### Computed volume per atom and density for crystals that contain nitrogen

Here you'll find 18 crystals that contain nitrogen. For each, the volume per atom and density were calculated with PBEsol in VASP 6.6.1.

```
crystal,volume per atom (Å³),density (g/cm³)
Al2InSbN2 (I-4m2),16.970,5.2
ScV3NiN5 (Amm2),14.658,3.7
TaNb3As2N2 (Cm),13.773,9.6
ScGaInBN4 (P2/m),12.757,4.8
W2N (P-31m),12.151,17.4
Hf2CN (C2/m),11.789,13.5
Y2Ga3N5 (R-3m),11.352,6.7
Zr3Nb2N5 (R-3m),11.250,7.8
Al6C3N2 (R-3m),11.225,3.0
Sc4GaInN6 (Pmmm),11.185,5.5
HfTaN2 (P4/mmm),10.879,14.8
ZrTaNb4N6 (Cm),10.854,9.3
Al2GaN3 (C222),10.769,4.3
ZrSi2N4 (Cc),10.715,4.5
Nb3MoN4 (Pmm2),10.447,8.6
ZrHfTi3N5 (Imm2),10.308,7.8
ZrV3N4 (Cmmm),9.339,6.7
AlMoN2 (R-3m),8.991,7.0
```

The volume per atom ranges from 8.991 Å³ for AlMoN2 up to 16.970 Å³ for Al2InSbN2. In this table, the density and the volume per atom don't seem to be related in any clear way. For reference, density equals mean atomic mass over volume per atom. Taking the mass in u and the volume in Å³, a factor of 1.6605 converts the result to g/cm³. The 3 crystals that contain indium have a mean volume per atom of 13.637 Å³, the others one of 11.233 Å³.

Keep in mind that these results say nothing about whether each crystal can be made. Some are known only from calculations.